Crystals that contain nitrogen: density and mean nearest-neighbour distance

We calculated the density and mean nearest-neighbour distance of 9 crystals that contain nitrogen. The method was r2SCAN, and the program was VASP 6.6.1. The mean atomic mass is not a calculated result. It follows directly from the chemical formula.

| crystal | structure | density (g/cm³) | mean atomic mass (u) | mean nearest-neighbour distance (Å) |
|---|---|---|---|---|
| TaNb2V3N6 | Amm2 | 8.66 | 50.30 | 2.113 |
| Zr7HfC2N6 | Pm | 7.83 | 57.82 | 2.281 |
| NbN | wurtzite | 6.77 | 53.46 | 1.973 |
| HfGe2N4 | Pm | 6.55 | 54.25 | 1.867 |
| Y3GaN4 | R-3m | 6.12 | 49.06 | 2.353 |
| ScInN2 | P-4m2 | 5.17 | 46.95 | 2.123 |
| Hf3AlN2 | Immm | 11.08 | 98.41 | 2.248 |
| Sr4CoCuN4 | C2/m | 4.81 | 52.90 | 2.086 |
| Au4IN | I-4m2 | 12.88 | 154.80 | 2.239 |

Sorting by mean atomic mass roughly sorts the crystals by density as well. Where the mean atomic mass is higher, the density is usually higher. HfGe2N4 and TaNb2V3N6 run against this trend. HfGe2N4 has the higher mean atomic mass (54.25 u against 50.30 u). Yet its density is lower, at 6.55 g/cm³ against 8.66 g/cm³.

The heavier atoms of HfGe2N4 do not make it the denser crystal. Each atom takes up more room, with 13.8 Å³ against 9.6 Å³ for TaNb2V3N6. This difference in volume fully accounts for the lower density of HfGe2N4. Sr4CoCuN4 and Y3GaN4 form another exception. The mean atomic mass of Sr4CoCuN4 (52.90 u) is higher than that of Y3GaN4 (49.06 u). The density of Sr4CoCuN4 (4.81 g/cm³) is, however, lower than that of Y3GaN4 (6.12 g/cm³). Sr4CoCuN4 has heavier atoms than Y3GaN4 but is still the less dense crystal. This follows entirely from the room its atoms take up. The volume per atom of Sr4CoCuN4 is 18.2 Å³, while that of Y3GaN4 is 13.3 Å³. Of all crystals listed, Au4IN has the highest density (12.88 g/cm³). Sr4CoCuN4 has the lowest density (4.81 g/cm³).